Below are 7 crystals of three elements with their elastic constant C12, electronic permittivity and mean nearest-neighbour distance. Each value was computed in VASP 6.6.1 at the PBEsol level.

```
crystal	structure	C12 (GPa)	electronic relative permittivity	mean nearest-neighbour distance (Å)
KLiSe	P4/nmm	10	4.12	2.8505
AlGa3P4	P-4m2	31	10.07	2.3576
TaCu3Te4	P-43m	20	10.02	2.5875
NbAg3S4	P-43m	11	5.30	2.3963
Na3SbS4	I-43m	14	5.08	2.5661
SrIF	P4/nmm	13	3.67	2.7900
YAl3O6	R-3	98	3.31	1.8992
```

- In most cases, where the mean nearest-neighbour distance is larger, the elastic constant C12 is lower.
- Compare TaCu3Te4 and NbAg3S4. TaCu3Te4 has the larger mean nearest-neighbour distance, 2.5875 Å against 2.3963 Å. Its elastic constant C12, 20 GPa, is still higher than the 11 GPa of NbAg3S4.
- Top of the range in elastic constant C12: YAl3O6, 98 GPa. Bottom: KLiSe, 10 GPa.